# The density of states near the Fermi level, mean nearest-neighbour distance and work function of films with (100) faces

For 6 films with (100) faces, the density of states near the Fermi level, mean nearest-neighbour distance and work function given below were calculated with PBEsol using Quantum ESPRESSO 7.5.

| crystal | crystal structure | film | DOS within 0.2 eV of the Fermi level (states/eV per atom) | mean nearest-neighbour distance (Å) | work function (eV) |
|---|---|---|---|---|---|
| Ca3Hg2(100) | P4/mbm | 12.6 Å | 0.7 | 3.122 | 3.065 |
| LaIr2Si2(100) | P4/nmm | 4.2 Å | 0.6 | 2.473 | 3.981 |
| AlCoPt(100) | I4mm | 5.5 Å | 0.9 | 2.387 | 4.595 |
| RuW3Mo(100) | – | 13 Å, Ru at the surface | 0.9 | 2.598 | 4.729 |
| MnAs(100) | Pnma | 8.1 Å | 0.6 | 2.410 | 4.897 |
| Co2PdRe3B3(100) | – | 8 Å, Pd at the surface | 0.7 | 2.143 | 5.295 |

Crystals with a larger work function generally have a smaller mean nearest-neighbour distance. RuW3Mo(100) has a larger work function than LaIr2Si2(100) (4.729 eV against 3.981 eV), yet its mean nearest-neighbour distance is larger, at 2.598 Å against 2.473 Å. Co2PdRe3B3(100) shows the largest work function in the table (5.295 eV), while Ca3Hg2(100) shows the smallest work function (3.065 eV).